The following values of the formation energy, effective electron mass, volume per atom and minimum direct gap refer to 6 crystals of space group P2/m and were obtained from PBEsol calculations performed with CP2K 2026.2.

| crystal | formation energy (eV/atom) | electron mass (mₑ) | volume per atom (Å³) | minimum direct gap (eV) |
|---|---|---|---|---|
| TaNbS5 | -0.675 | 0.4 | 25.31 | 0.5 |
| YSc2InN4 | -1.447 | 0.3 | 12.40 | 0.7 |
| Na3Co3GeO8 | -1.468 | 1.0 | 10.23 | 0.9 |
| Sc2AlInN4 | -1.285 | 0.5 | 10.97 | 1.5 |
| Hf2SiGeO8 | -2.827 | 0.4 | 10.59 | 1.7 |
| Hf2GeSnO8 | -2.598 | 0.3 | 11.78 | 1.7 |

- In general, a larger minimum direct gap goes together with a lower formation energy in this set, although the relation is not strict.
- An exception is Sc2AlInN4 compared with YSc2InN4: its minimum direct gap is larger, 1.5 eV against 0.7 eV, yet its formation energy, -1.285 eV/atom, is higher than the -1.447 eV/atom of YSc2InN4.
- Of the crystals listed, 3 contain germanium. Their formation energy averages -2.298 eV/atom, while the remaining crystals average -1.136 eV/atom.

Such calculations leave open whether all of these crystals are accessible in practice. Some of them exist only as theoretical structures.